## Density and lattice parameter a of crystals of space group P2_13

This table holds the density and lattice parameter a that I calculated for 11 crystals of space group P2_13. The calculations were done with PBEsol in the unnamed plane-wave code.

| crystal | density (g/cm³) | a (Å) |
|---|---|---|
| OsSi | 13.59 | 4.743 |
| TaGe | 12.82 | 5.083 |
| FeGe | 8.79 | 4.596 |
| RuTeSe | 8.77 | 6.153 |
| NbGe | 8.29 | 5.100 |
| PdTeSe | 8.09 | 6.358 |
| NiSbSe | 7.87 | 6.028 |
| VGe | 7.35 | 4.815 |
| AlAg | 6.84 | 5.078 |
| ZrSeO | 6.35 | 5.795 |
| AlCo | 6.08 | 4.545 |

The lattice parameter a and the density do not appear to be related in any clear way here. Down the group, the density grows from one member to the next: VGe 7.35 g/cm³, NbGe 8.29 g/cm³, TaGe 12.82 g/cm³.

A pair with similar lattice parameter a but distinct density is TaGe (5.083 Å, 12.82 g/cm³) and AlAg (5.078 Å, 6.84 g/cm³). The highest density in the table belongs to OsSi (13.59 g/cm³), the lowest to AlCo (6.08 g/cm³).